In this example we computed the distance to the site's neighbours and change in volume per atom of 15 point defects in crystals that contain nitrogen. Every calculation used MACE-MPA-0 and was run in MACE 0.3.16.

| crystal | crystal structure | defect | mean distance to neighbours (Å) | change in volume (%) |
|---|---|---|---|---|
| Si3Ge3N8 | P-6 | 6.25% O | 1.93 | 1.1 |
| AlN | wurtzite | 5.56% O | 1.99 | 0.7 |
| Li3N | P6/mmm | Pt-doped, +1% biaxial strain in the (0001) plane, cell of 32 atoms | 2.00 | 0.3 |
| MgSiN2 | I-42d | Ga-doped, cell of 40 atoms | 2.02 | -0.4 |
| TiWN | P3m1 | Ta-doped, cell of 27 atoms | 2.11 | 0.8 |
| ZrTiTaN3 | P3m1 | V-doped, cell of 24 atoms | 2.16 | -1.5 |
| Ti2CN | R-3m | 7.14% Zr | 2.22 | 2.4 |
| Nb4C3N | P-6m2 | 12.5% W | 2.23 | -1.9 |
| TaNbN2 | Pmm2 | 12.5% C | 2.23 | 0.7 |
| In2AsN | R3m | Sn-doped, cell of 28 atoms | 2.27 | 0.4 |
| Sc3InN4 | P4/mmm | C-doped, −2.4% biaxial strain in the (001) plane, cell of 32 atoms | 2.28 | 0.6 |
| ZrN | Cmcm | 25% C, −1.5% biaxial strain in the (11-20) plane | 2.28 | 0.9 |
| Hf4CN3 | I4/mmm | 16.7% B | 2.32 | 2.2 |
| Hf3N4 | I-43d | Cu-doped, cell of 28 atoms | 2.38 | 0.0 |
| ThN | rock salt | Br-doped, cell of 32 atoms | 2.80 | 2.7 |

Sorting the crystals by change in volume per atom did not put the distance to the site's neighbours in any clear order. The change in volume per atom was largest for Br-doped ThN at 2.7 % and smallest for Nb4C3N with 12.5% W at -1.9 %.